The rows hold 6 crystals of space group Cmmm. Their density of states near the Fermi level and Fermi velocity are calculated values, obtained with optB88-vdW in SIESTA. The geometries come from an earlier relaxation with PBE. The mean atomic mass was not computed. It is read off the chemical formula.

```
crystal  DOS within 0.2 eV of the Fermi level (states/eV per atom)  mean atomic mass (u)  mean Fermi velocity (×10⁵ m/s)
NiRu                                                         1.831                 79.88                             2.8
MnRu                                                         1.393                 78.00                             3.4
CoRu                                                         1.664                 80.00                             3.3
WMo                                                          0.558                139.90                             7.7
FeRu                                                         1.323                 78.46                             3.6
RuOs                                                         1.523                145.65                             4.5
```

Where the density of states near the Fermi level is higher, the Fermi velocity is mostly lower. Exceptions exist. Take RuOs: its density of states near the Fermi level, 1.523 states/eV per atom, is higher than that of MnRu, 1.393 states/eV per atom. Yet its Fermi velocity, 4.5 ×10⁵ m/s, is higher than that of MnRu, 3.4 ×10⁵ m/s.